Comparing density of states near the Fermi level, net spin moment per atom and degree of spin polarisation near the Fermi level across crystals that contain vanadium

This table gives calculated density of states near the Fermi level, net spin moment per atom and degree of spin polarisation near the Fermi level for 8 crystals that contain vanadium. All values come from PBEsol calculations that we run in FLEUR MaX-R8.1.

```
crystal      structure  DOS within 0.2 eV of the Fermi level (states/eV per atom)  net moment per atom (μB)  degree of spin polarisation (%)
V3Se4             C2/m                                                       0.54                     0.273                             10.4
VCo3            I4/mmm                                                       1.12                     0.504                             26.8
VPt3        Cu3Au type                                                       1.07                     0.310                             73.1
VPtSi     half-Heusler                                                       0.80                     0.329                             94.4
VW4N5             I4/m                                                       0.54                     0.212                             54.8
Sr2VReS6         Fm-3m                                                       0.52                     0.012                             23.8
VPtTe4           P-3m1                                                       0.62                     0.261                             65.8
VCo4Ru5         P4/mmm                                                       1.35                     0.679                             36.6
```

Most crystals follow one pattern here: the larger the net spin moment per atom, the higher the density of states near the Fermi level. Compared with VPtTe4, V3Se4 goes against the trend. It has a larger net spin moment per atom, 0.273 μB instead of 0.261 μB, and still its density of states near the Fermi level of 0.54 states/eV per atom is lower than the 0.62 states/eV per atom of VPtTe4. Of all the crystals here, VCo4Ru5 shows the largest net spin moment per atom, at 0.679 μB, while Sr2VReS6 shows the smallest net spin moment per atom, at 0.012 μB.